We ran HSE03 in VASP 6.6.1 on 7 crystals of space group R-3m. What came out is the minimum direct gaps you see in the table. We didn't relax the structures in this step. They'd been relaxed with PBE before. One column doesn't come from the calculations: the mean atomic mass. You get that from the formula.

| crystal | minimum direct gap (eV) | mean atomic mass (u) |
|---|---|---|
| GeSnTe2 | 0.431 | 111.6 |
| TlBiSe2 | 0.527 | 142.8 |
| SiGe3 | 0.844 | 61.5 |
| ZrRuN2 | 1.652 | 55.1 |
| GaAlN2 | 3.733 | 31.2 |
| LaAuO2 | 3.754 | 92.0 |
| Na2BrCl | 5.160 | 40.3 |

For the minimum direct gap, the two ends are Na2BrCl at 5.160 eV and GeSnTe2 at 0.431 eV. Now compare the mean atomic mass with the minimum direct gap. A higher mean atomic mass mostly comes with a smaller minimum direct gap. Here's an exception. The mean atomic mass of LaAuO2, 92.0 u, is higher than the 55.1 u of ZrRuN2. Even so, the minimum direct gap of LaAuO2 is larger: 3.754 eV, where ZrRuN2 has 1.652 eV.